Listed below are the shear modulus, longitudinal speed of sound and mean nearest-neighbour distance of 17 crystals of space group Pmmm. The numbers come from calculations with SevenNet-0 as the method and SevenNet as the code.

| crystal | shear modulus (GPa) | longitudinal speed of sound (km/s) | mean nearest-neighbour distance (Å) |
|---|---|---|---|
| HfTa2NbO8 | 57 | 5.7 | 2.0440 |
| TiCoRhRu | 42 | 5.3 | 2.6297 |
| Ti2INF2 | 49 | 5.9 | 2.1603 |
| Pb4Te3Se | 21 | 2.9 | 3.2069 |
| ZrNbO4 | 58 | 7.2 | 2.0739 |
| Hf2SiSnO8 | 93 | 6.8 | 1.9704 |
| Zr2SiSnO8 | 86 | 7.8 | 1.9743 |
| NiAuPd4Sn2 | 29 | 3.9 | 2.8044 |
| Mn2PdPt | 39 | 4.4 | 2.7068 |
| HfTa3O8 | 63 | 5.6 | 2.0378 |
| Zr3GeO8 | 80 | 7.5 | 2.0458 |
| FeCoNiRe | 75 | 5.2 | 2.5395 |
| Fe2Ni5Pd | 53 | 5.1 | 2.4862 |
| Cs2CdPbBr3Cl3 | 9 | 2.9 | 2.9913 |
| ZrHf2SnO8 | 86 | 6.4 | 2.0944 |
| Ti2SiSnO8 | 99 | 8.5 | 1.9189 |
| CoNiMo2 | 36 | 5.7 | 2.5770 |

Crystals with a larger mean nearest-neighbour distance tend to have a lower longitudinal speed of sound. Compare ZrHf2SnO8 with HfTa3O8: although ZrHf2SnO8 has the larger mean nearest-neighbour distance, 2.0944 Å as opposed to 2.0378 Å, its longitudinal speed of sound (6.4 km/s) is higher than that of HfTa3O8 (5.6 km/s). The 3 crystals that contain silicon have a mean longitudinal speed of sound of 7.7 km/s, the others one of 5.3 km/s. For Ti2SiSnO8 8.5 km/s, Zr2SiSnO8 7.8 km/s, Hf2SiSnO8 6.8 km/s, each step down the group brings a decrease in longitudinal speed of sound.

It should be kept in mind that some of these crystals exist only on paper, and calculations like these do not show whether they can be made.